This table contains 10 crystals of space group I-42d and their band gap, lattice parameter a and density, each calculated with r2SCAN+SOC in the unnamed code.

```
crystal  band gap (eV)  a (Å)  density (g/cm³)
AgInTe2            0.4   6.52             5.82
YCuTe2             1.3   6.43             5.10
AlAgTe2            1.5   6.37             5.27
TlCuTe2            0.0   6.30             6.93
InCuTe2            0.2   6.24             5.93
ScAgSe2            1.9   6.05             4.67
ScCuSe2            1.2   5.73             4.57
ZnSiAs2            1.4   5.61             4.71
ZnSiP2             1.6   5.38             3.41
SiGeN2             0.0   5.02             4.41
```

The lattice parameter a is mostly larger where the density is higher, though not in every case. InCuTe2 and YCuTe2 run against this tendency: InCuTe2 has the higher density (5.93 g/cm³ against 5.10 g/cm³), yet its lattice parameter a is smaller (6.24 Å against 6.43 Å). The largest lattice parameter a in the table belongs to AgInTe2, at 6.52 Å. The smallest lattice parameter a belongs to SiGeN2, at 5.02 Å.